For 14 phosphorus vacancies, the maximum atomic spin moment and maximum gap near the Fermi level were calculated with r2SCAN, using GPAW 26.7.0, and the results are collected in the following table.

| crystal | crystal structure | defect | max. spin moment of an atom (μB) | max. gap near the Fermi level (eV) |
|---|---|---|---|---|
| BPO4 | I-4 | P vacancy, cell of 29 atoms | 0.154 | 5.2 |
| MgSiP2O8 | Amm2 | P vacancy (site 1 of 2), cell of 23 atoms | 0.625 | 3.4 |
| MoPO5 | P4/n | P vacancy, cell of 27 atoms | 0.103 | 2.9 |
| Cs3P2Cl9 | P-3m1 | P vacancy, cell of 27 atoms | 0.140 | 2.3 |
| CsSbP2O8 | P-3 | P vacancy, cell of 35 atoms | 0.416 | 1.8 |
| Al3As2P | I-4m2 | P vacancy, cell of 29 atoms | 0.049 | 1.2 |
| Al2AsP | R3m | P vacancy, cell of 27 atoms | 0.065 | 1.2 |
| Al4AsP3 | Pm | P vacancy (site 1 of 3), cell of 31 atoms | 0.099 | 0.9 |
| Al4As3P | Pmm2 | P vacancy, cell of 31 atoms | 0.100 | 0.9 |
| AlP | Pa-3 | P vacancy, cell of 31 atoms | 0.060 | 0.8 |
| ZnGeP2 | I-42d | P vacancy, cell of 31 atoms | 0.081 | 0.7 |
| B6P5N | Cm | P vacancy (site 3 of 3), cell of 35 atoms | 0.095 | 0.7 |
| CdP2 | Pna2_1 | P vacancy (site 1 of 2), cell of 23 atoms | 0.180 | 0.6 |
| B6P | R-3m | P vacancy, cell of 27 atoms | 0.277 | 0.4 |

No clear relation between the maximum gap near the Fermi level and the maximum atomic spin moment can be seen in this table. The maximum gap near the Fermi level ranges from 0.4 eV for the P vacancy in B6P to 5.2 eV for the P vacancy in BPO4.